The following values are calculated, not measured: maximum atomic spin moment and band gap on the k-point mesh for 9 crystals that contain fluorine, obtained with r2SCAN in VASP. The crystal structures had been relaxed with PBE+U before these calculations. A gap below 0.1 eV counts as zero. Unlike the other columns, the mean atomic mass is taken from the formula rather than from any calculation.

```json
[
  {"crystal": "Li2FeAg3F8 (R-3m)", "max. spin moment of an atom (μB)": 4.28, "gap on the k-point mesh (eV)": 1.62, "mean atomic mass (u)": 39},
  {"crystal": "Ba2VO3F (P4/nmm)", "max. spin moment of an atom (μB)": 1.85, "gap on the k-point mesh (eV)": 0.00, "mean atomic mass (u)": 56},
  {"crystal": "K3V2F9 (P-62c)", "max. spin moment of an atom (μB)": 1.87, "gap on the k-point mesh (eV)": 0.00, "mean atomic mass (u)": 28},
  {"crystal": "Rb4VCu3F12 (I4/mmm)", "max. spin moment of an atom (μB)": 1.86, "gap on the k-point mesh (eV)": 0.00, "mean atomic mass (u)": 41},
  {"crystal": "CsFe2F7 (I4/mcm)", "max. spin moment of an atom (μB)": 4.24, "gap on the k-point mesh (eV)": 2.74, "mean atomic mass (u)": 38},
  {"crystal": "MgVF5 (C2/c)", "max. spin moment of an atom (μB)": 1.87, "gap on the k-point mesh (eV)": 0.99, "mean atomic mass (u)": 24},
  {"crystal": "Rb2NiCuF6 (Fm-3m)", "max. spin moment of an atom (μB)": 1.68, "gap on the k-point mesh (eV)": 0.00, "mean atomic mass (u)": 41},
  {"crystal": "CoHgF4 (Pbcn)", "max. spin moment of an atom (μB)": 2.76, "gap on the k-point mesh (eV)": 0.14, "mean atomic mass (u)": 56},
  {"crystal": "Cs2KCo3F9 (P6_3/mmc)", "max. spin moment of an atom (μB)": 2.80, "gap on the k-point mesh (eV)": 1.51, "mean atomic mass (u)": 44}
]
```

A mean band gap on the k-point mesh of 0.25 eV is found for the 4 crystals that contain vanadium, compared with 1.20 eV for the remainder. As a rule, though not without exceptions, a larger band gap on the k-point mesh goes together with a larger maximum atomic spin moment in this table. An exception is CsFe2F7: its band gap on the k-point mesh (2.74 eV) is larger than that of Li2FeAg3F8 (1.62 eV), yet its maximum atomic spin moment (4.24 μB) is smaller than that of Li2FeAg3F8 (4.28 μB).